## Band gap, formation energy, volume per atom and density of crystals of three elements

The table below lists the band gap, formation energy, volume per atom and density of 11 crystals of three elements, calculated with r2SCAN+rVV10 in the unnamed plane-wave code.

| crystal | band gap (eV) | formation energy (eV/atom) | volume per atom (Å³) | density (g/cm³) |
|---|---|---|---|---|
| Sn2Te3Se (P3m1) | 0.0 | -0.0758 | 30.404 | 6.36 |
| TiTaRu2 (P2/m) | 0.0 | -0.1982 | 15.452 | 11.58 |
| Hf3Co2Si3 (Cmcm) | 0.0 | -0.8366 | 14.841 | 10.32 |
| TiIrSi (P-62m) | 0.0 | -1.0416 | 14.335 | 10.35 |
| YAl5N6 (C2/m) | 2.4 | -1.4084 | 9.352 | 4.56 |
| ZrMoTe4 (P-6m2) | 0.0 | -0.5650 | 28.250 | 6.83 |
| SrCoF6 (R-3m) | 0.7 | -2.8093 | 12.369 | 4.37 |
| In3CoNi2 (Cmmm) | 0.0 | -0.0895 | 16.749 | 8.61 |
| VNi4Mo (Pmmm) | 0.0 | -0.1331 | 11.478 | 9.20 |
| HgZnTe2 (I-42d) | 0.6 | -0.3414 | 31.162 | 6.94 |
| ZrPtSe4 (P2/m) | 0.3 | -0.9085 | 23.499 | 7.09 |

- TiTaRu2 has the highest density in the table, at 11.58 g/cm³, and SrCoF6 the lowest, at 4.37 g/cm³.
- The band gap mostly falls as the density rises.
- It does not hold for ZrPtSe4 and Sn2Te3Se. Here the crystal with the higher density, ZrPtSe4 (7.09 g/cm³ against 6.36 g/cm³), is also the one whose band gap is larger (0.3 eV against 0.0 eV).